Using VASP at the PW91 level, the formation energy and net spin moment per atom were obtained for 6 crystals that contain ruthenium. They are listed below. Bear in mind that some of these crystals exist only on paper, and calculations like these cannot tell whether all of them can be made.

| crystal | structure | formation energy (eV/atom) | net moment per atom (μB) |
|---|---|---|---|
| FeRu | CsCl type | 0.19 | 1.4 |
| MgRu2 | cubic Laves | 0.15 | 0.3 |
| BaCaRu2O6 | Fm-3m | -1.80 | 0.3 |
| Sr2LaRuO6 | R-3 | -2.47 | 0.3 |
| Ba2LaRuO6 | R-3 | -2.46 | 0.3 |
| Ba2NbRuO6 | Fm-3m | -2.54 | 0.1 |

There is a general tendency for the formation energy to increase with the net spin moment per atom. Splitting the table, the 3 crystals that contain barium average -2.27 eV/atom in formation energy, while the others average -0.71 eV/atom.